Table of net spin moment per atom and density: crystals of space group P3m1

Each of the 6 crystals of space group P3m1 below was calculated with PBEsol in the unnamed code, and the table gives the resulting net spin moment per atom and density.

```
crystal     net moment per atom (μB)  density (g/cm³)
TiCo2Cu                        0.746            8.021
ZrTiCrN3                       0.319            6.588
FeCu2Se2S                      0.297            5.885
TiTa2NbCo8                     0.267           11.128
Co3Ni4Sn4                      0.027            9.517
CoIrRu                         0.000           15.295
```

Sorting by density roughly sorts by net spin moment per atom as well, but in the opposite direction. This does not hold for TiCo2Cu against FeCu2Se2S. With 8.021 g/cm³ its density is higher than the 5.885 g/cm³ of FeCu2Se2S, but its net spin moment per atom is larger: 0.746 μB compared with 0.297 μB.